We report band gap, density and mean nearest-neighbour distance of 19 crystals that contain selenium, all computed with SCAN using GPAW.

```json
[
  {"crystal": "Cd4TeSe3 (Cm)", "band gap (eV)": 0.750, "density (g/cm³)": 5.638, "mean nearest-neighbour distance (Å)": 2.6698},
  {"crystal": "NiSe (NiAs type)", "band gap (eV)": 0.000, "density (g/cm³)": 7.611, "mean nearest-neighbour distance (Å)": 2.4769},
  {"crystal": "AgTe2Se (I4/mmm)", "band gap (eV)": 0.000, "density (g/cm³)": 7.255, "mean nearest-neighbour distance (Å)": 2.8817},
  {"crystal": "Be4SeS3 (P-43m)", "band gap (eV)": 3.128, "density (g/cm³)": 2.903, "mean nearest-neighbour distance (Å)": 2.1319},
  {"crystal": "Cd4Se3S (Cm)", "band gap (eV)": 1.071, "density (g/cm³)": 5.394, "mean nearest-neighbour distance (Å)": 2.5934},
  {"crystal": "BeSe (zinc blende)", "band gap (eV)": 3.109, "density (g/cm³)": 4.254, "mean nearest-neighbour distance (Å)": 2.2343},
  {"crystal": "AlCuSe2 (I-42d)", "band gap (eV)": 1.463, "density (g/cm³)": 4.793, "mean nearest-neighbour distance (Å)": 2.4050},
  {"crystal": "CuBSe2 (I-42d)", "band gap (eV)": 1.705, "density (g/cm³)": 5.763, "mean nearest-neighbour distance (Å)": 2.1549},
  {"crystal": "TaSe4 (P4/mcc)", "band gap (eV)": 0.000, "density (g/cm³)": 7.315, "mean nearest-neighbour distance (Å)": 2.5673},
  {"crystal": "MgSe (zinc blende)", "band gap (eV)": 3.321, "density (g/cm³)": 3.273, "mean nearest-neighbour distance (Å)": 2.5720},
  {"crystal": "CdSe (wurtzite)", "band gap (eV)": 1.003, "density (g/cm³)": 5.567, "mean nearest-neighbour distance (Å)": 2.6453},
  {"crystal": "BaSe (rock salt)", "band gap (eV)": 2.321, "density (g/cm³)": 4.878, "mean nearest-neighbour distance (Å)": 3.3266},
  {"crystal": "ScSe (rock salt)", "band gap (eV)": 0.000, "density (g/cm³)": 5.057, "mean nearest-neighbour distance (Å)": 2.7300},
  {"crystal": "Li2Al2Te3Se (C2)", "band gap (eV)": 2.756, "density (g/cm³)": 3.903, "mean nearest-neighbour distance (Å)": 2.5306},
  {"crystal": "Hf2Si2SeS (P4mm)", "band gap (eV)": 0.000, "density (g/cm³)": 8.412, "mean nearest-neighbour distance (Å)": 2.6222},
  {"crystal": "Zn4SeS3 (P-43m)", "band gap (eV)": 2.379, "density (g/cm³)": 4.509, "mean nearest-neighbour distance (Å)": 2.3454},
  {"crystal": "ZnCdSe2 (P3m1)", "band gap (eV)": 1.162, "density (g/cm³)": 5.488, "mean nearest-neighbour distance (Å)": 2.4965},
  {"crystal": "Ca2Zn2SeS3 (P3m1)", "band gap (eV)": 2.025, "density (g/cm³)": 3.135, "mean nearest-neighbour distance (Å)": 2.4865},
  {"crystal": "Hg2TeSe (P3m1)", "band gap (eV)": 0.000, "density (g/cm³)": 7.958, "mean nearest-neighbour distance (Å)": 2.7085}
]
```

A larger band gap tends to go with a lower density. Counter to this, the density of CuBSe2 (5.763 g/cm³) is higher than that of ScSe (5.057 g/cm³), although CuBSe2 has the larger band gap (1.705 eV against 0.000 eV). Likewise, the larger band gap of BeSe relative to Ca2Zn2SeS3 (3.109 eV vs. 2.025 eV) coincides with a higher density (4.254 g/cm³ vs. 3.135 g/cm³).